Calculations with PBE in GPAW supply the minimum direct gap, Debye temperature and effective electron mass of 11 crystals that contain tellurium, which the following table sets side by side.

| crystal | structure | minimum direct gap (eV) | elastic Debye temperature (K) | electron mass (mₑ) |
|---|---|---|---|---|
| CsKTe3 | Cmc2_1 | 0.519 | 112.36 | 0.63 |
| Rb2Te | antifluorite | 2.087 | 117.57 | 0.30 |
| In2CdTe2Se2 | C2 | 0.718 | 161.19 | 0.10 |
| MgZnCd2Te4 | Cm | 1.001 | 177.59 | 0.09 |
| SnPb3Te4 | P4/mmm | 0.412 | 185.06 | 0.13 |
| AlGaAg2Te4 | I-4 | 0.580 | 186.92 | 0.07 |
| ZnBeHgTe3 | P3m1 | 0.477 | 195.74 | 0.06 |
| BeCd2Te2Se | P3m1 | 0.552 | 196.57 | 0.09 |
| Na2Bi2TeS3 | Cm | 1.267 | 210.51 | 0.22 |
| MgZnBeTe3 | P3m1 | 1.744 | 226.32 | 0.14 |
| Be2HgTe2Se | I-4m2 | 0.729 | 238.72 | 0.11 |

Between CsKTe3, at 112.36 K, and Be2HgTe2Se, at 238.72 K, lie the Debye temperatures of all the other crystals. In these crystals, the Debye temperature does not follow the effective electron mass in any clear way. Split the table in two: 4 crystals contain beryllium and average a Debye temperature of 214.34 K, and the remaining ones average 164.46 K.